## Computed maximum atomic spin moment and maximum gap near the Fermi level across point defects in crystals that contain oxygen

The following table gathers 11 point defects in crystals that contain oxygen, together with their maximum atomic spin moment and maximum gap near the Fermi level as calculated at the revPBE+D3(BJ) level in CP2K. Before these calculations, all structures were relaxed with a different method, PBEsol.

```
crystal,crystal structure,defect,max. spin moment of an atom (μB),max. gap near the Fermi level (eV)
In2PO5,P-1,"N-doped, cell of 32 atoms",0.560,1.01
GeO2,I4_1/amd,"Ag-doped, cell of 30 atoms",0.315,1.02
Si3SnO8,Cmmm,"As-doped, cell of 48 atoms",1.090,1.48
MgZn2O3,I-4m2,"Mg vacancy, −2.4% biaxial strain in the (001) plane, cell of 29 atoms",0.298,1.62
Ge2N2O,Cmc2_1,"Ge vacancy, cell of 29 atoms",1.001,1.64
Al2SiO5,Pnma,"Sn-doped, cell of 32 atoms",0.639,1.97
MgSiO3,C2/m,"N-doped, cell of 30 atoms",0.903,2.38
SiGeN2O,Cm,"Ge vacancy, cell of 29 atoms",1.062,2.47
SrSnO3,Imma,"Sr-on-Sn antisite, cell of 30 atoms",0.240,2.63
AlGaO3,R-3,"Al interstitial, cell of 41 atoms",0.457,2.64
SiO2,P4_12_12,"Si vacancy, cell of 23 atoms",0.924,3.91
```

Knowing the maximum atomic spin moment of a crystal here tells you little about its maximum gap near the Fermi level, since the two show no clear connection. Of all the crystals here, the Si vacancy in SiO2 has the largest maximum gap near the Fermi level (3.91 eV), while N-doped In2PO5 has the smallest (1.01 eV).